### Minimum direct gaps in crystals that contain selenium

This table covers 10 crystals that contain selenium. Its columns give the minimum direct gaps. The numbers come from WC calculations run in GPAW 26.7.0. Keep in mind how the structures were prepared. They were relaxed earlier with HSE06. The mean atomic mass is not a calculated result. It follows directly from the chemical formula.

| crystal | structure | minimum direct gap (eV) | mean atomic mass (u) |
|---|---|---|---|
| Ga2Ag2TeSe3 | C2 | 0.2 | 90 |
| Cd6SeS5 | P-62m | 0.3 | 76 |
| CdSe | zinc blende | 0.4 | 96 |
| ZrSiSe4 | I4_1/amd | 0.9 | 73 |
| Al2Ag2TeSe3 | C2 | 1.0 | 79 |
| Ga2Se3 | Cc | 1.0 | 75 |
| Mg2ZnCdSe4 | I-42m | 1.5 | 68 |
| MgSe | P4_2/mnm | 2.4 | 52 |
| Ca6SeS5 | P-62m | 2.6 | 40 |
| Mg6SeS5 | P-62m | 3.2 | 32 |

Let us start with the minimum direct gap. Mg6SeS5 has the largest minimum direct gap in the table, at 3.2 eV. Ga2Ag2TeSe3 has the smallest, at 0.2 eV. There is a tendency in the table. Crystals with a larger minimum direct gap generally show a lower mean atomic mass. It holds for most crystals, but not necessarily for all. Here is one exception. The minimum direct gap of Al2Ag2TeSe3 is 1.0 eV, and that of ZrSiSe4 is 0.9 eV. So Al2Ag2TeSe3 has the larger minimum direct gap. But the mean atomic mass of Al2Ag2TeSe3 is higher: 79 u, compared with 73 u for ZrSiSe4. Some crystals contain magnesium. There are 3 of them. On average, their minimum direct gap is 2.4 eV. For the others, the average is 0.9 eV. One caution applies here. Some of these crystals exist only on paper. Calculations of this kind do not tell us whether all of them can be made.